Calculated band gap, effective electron mass and effective hole mass of crystals of four elements

This section reports the band gap, effective electron mass and effective hole mass of 11 crystals of four elements. The values were computed at the LDA level using CP2K 2026.2. Structural relaxation preceded these calculations and was done with PBE. The mean atomic mass is determined by the formula and does not depend on the calculations.

<table>
<tr><th>crystal</th><th>structure</th><th>band gap (eV)</th><th>electron mass (mₑ)</th><th>mean atomic mass (u)</th><th>hole mass (mₑ)</th></tr>
<tr><td>Al5SbAs3P</td><td>R3m</td><td>0.49</td><td>0.13</td><td>51.2</td><td>0.3</td></tr>
<tr><td>BiSbTe2S</td><td>C2/m</td><td>0.34</td><td>0.15</td><td>123.6</td><td>0.4</td></tr>
<tr><td>MgZn2CdO4</td><td>Pm</td><td>0.57</td><td>0.14</td><td>41.4</td><td>0.4</td></tr>
<tr><td>Sc8AlInN10</td><td>P-1</td><td>0.41</td><td>0.32</td><td>32.1</td><td>0.5</td></tr>
<tr><td>YScIn2N4</td><td>Fmmm</td><td>1.10</td><td>0.19</td><td>52.4</td><td>0.5</td></tr>
<tr><td>Y3Sc2InN6</td><td>Cm</td><td>0.55</td><td>0.31</td><td>46.3</td><td>0.6</td></tr>
<tr><td>Al4GaBN6</td><td>Cm</td><td>3.81</td><td>0.33</td><td>22.7</td><td>0.8</td></tr>
<tr><td>ZrSi3Ge2N8</td><td>Pm</td><td>2.21</td><td>0.55</td><td>30.9</td><td>1.2</td></tr>
<tr><td>RbKMnF4</td><td>I4mm</td><td>1.31</td><td>0.48</td><td>36.5</td><td>1.2</td></tr>
<tr><td>Si2SnCO8</td><td>C2</td><td>2.76</td><td>0.66</td><td>26.2</td><td>3.1</td></tr>
<tr><td>AlGaIn2O6</td><td>Cm</td><td>1.25</td><td>0.21</td><td>42.2</td><td>3.4</td></tr>
</table>

The effective hole mass ranges from 0.3 mₑ for Al5SbAs3P to 3.4 mₑ for AlGaIn2O6. Where the effective hole mass is larger, the effective electron mass is mostly larger too. The tendency does not hold for AlGaIn2O6 and Al4GaBN6: AlGaIn2O6 has the larger effective hole mass, 3.4 mₑ against 0.8 mₑ, but a smaller effective electron mass, 0.21 mₑ against 0.33 mₑ. The 3 crystals that contain oxygen have a mean effective hole mass of 2.3 mₑ. For the others, the mean is 0.7 mₑ.